**Density, volume per atom and formation energy across crystals of space group P-3m1**

Calculated density, volume per atom and formation energy for 10 crystals of space group P-3m1. Method: PBEsol. Code: the unnamed code. Mean atomic mass here is a formula value, not an output of the runs.

| crystal | density (g/cm³) | mean atomic mass (u) | volume per atom (Å³) | formation energy (eV/atom) |
|---|---|---|---|---|
| ScGaCu2O4 | 5.410 | 38 | 11.73 | -1.8702 |
| Al6Ni3Ag | 5.132 | 45 | 14.43 | -0.4516 |
| Ti2TaC2N | 8.646 | 52 | 10.07 | -1.2098 |
| WMo2S9 | 3.695 | 55 | 24.88 | -0.0431 |
| TaMo3N4 | 10.892 | 66 | 10.00 | -0.7171 |
| Ga3Cu2 | 7.521 | 67 | 14.85 | -0.0693 |
| Ru3Si2 | 8.697 | 72 | 13.72 | -0.3474 |
| Hf2NbN3 | 12.254 | 82 | 11.11 | -1.6491 |
| Hf8Mo4CN3 | 12.713 | 117 | 15.23 | -0.6519 |
| In2AgAu2 | 11.765 | 146 | 20.65 | -0.1736 |

The volume per atom of WMo2S9 is the largest here, 24.88 Å³. That of TaMo3N4 is the smallest, 10.00 Å³. Volume per atom and formation energy tend to rise together here. There are exceptions. Compare ScGaCu2O4 and TaMo3N4. ScGaCu2O4 has the larger volume per atom, 11.73 Å³ against 10.00 Å³. But its formation energy is lower, -1.8702 eV/atom against -0.7171 eV/atom.